### Table of density of states near the Fermi level and Poisson's ratio for crystals of two elements

Each row gives the density of states near the Fermi level and Poisson's ratio of one of 7 crystals of two elements, as calculated with PBEsol in CP2K.

| crystal | structure | DOS within 0.2 eV of the Fermi level (states/eV per atom) | Poisson's ratio |
|---|---|---|---|
| NiIr | P4/mmm | 1.18 | 0.29 |
| Al3Cu | C2/m | 0.35 | 0.32 |
| Al2Au | antifluorite | 0.30 | 0.33 |
| TiRe | CsCl type | 0.77 | 0.35 |
| LiSb | P4/mmm | 0.30 | 0.38 |
| ZnCu | CsCl type | 0.24 | 0.39 |
| ZnAu | CsCl type | 0.23 | 0.42 |

Of all entries, ZnAu has the highest Poisson's ratio, at 0.42, and NiIr the lowest, at 0.29. On the whole, as Poisson's ratio rises, density of states near the Fermi level falls, with some departures. An exception: TiRe, with Poisson's ratio 0.35, has a density of states near the Fermi level of 0.77 states/eV per atom, while Al3Cu, with Poisson's ratio 0.32, has 0.35 states/eV per atom. So TiRe has the higher Poisson's ratio, but its density of states near the Fermi level is higher.